The table lists the elastic constant C13, elastic constant C33 and c-axis lattice thermal conductivity at 300 K of 13 crystals that contain sulfur, calculated with PBEsol in the unnamed code.

| crystal | C13 (GPa) | C33 (GPa) | c-axis lattice thermal conductivity at 300 K (W/(m K)) |
|---|---|---|---|
| MgZn5Se2S4 (P3m1) | 42.0 | 127.8 | 7.8 |
| GaCuHg2S4 (I-4) | 62.1 | 87.3 | 1.6 |
| Cd2HgS3 (P3m1) | 43.9 | 94.8 | 2.2 |
| Zn3Te2S (P3m1) | 33.5 | 106.7 | 7.8 |
| Cd6Te3Se2S (P3m1) | 33.3 | 75.7 | 2.6 |
| Zn3CdSeS3 (P3m1) | 44.6 | 129.1 | 8.5 |
| MgAg2SnS4 (I-42m) | 54.3 | 74.7 | 1.0 |
| Hg4Te2SeS (P3m1) | 33.2 | 75.7 | 0.5 |
| Cd4Te2SeS (P3m1) | 33.8 | 75.2 | 2.8 |
| Pb3TeSeS (P3m1) | 40.5 | 73.5 | 1.2 |
| Hg6Te3Se2S (P3m1) | 32.4 | 77.0 | 0.5 |
| Zn6Te3Se2S (P3m1) | 33.4 | 113.3 | 5.6 |
| Zn3CdSeS3 (R3m) | 44.1 | 120.6 | 11.7 |

Down one group of the periodic table, the c-axis lattice thermal conductivity at 300 K decreases step by step: Zn6Te3Se2S 5.6 W/(m K), Cd6Te3Se2S 2.6 W/(m K), Hg6Te3Se2S 0.5 W/(m K). On the whole, the c-axis lattice thermal conductivity at 300 K rises with the elastic constant C33. GaCuHg2S4 and Cd4Te2SeS run against this: GaCuHg2S4 has the higher elastic constant C33 (87.3 GPa against 75.2 GPa), yet its c-axis lattice thermal conductivity at 300 K is lower, 1.6 W/(m K) against 2.8 W/(m K). The 5 crystals that contain zinc have a mean c-axis lattice thermal conductivity at 300 K of 8.3 W/(m K), against 1.6 W/(m K) for the others.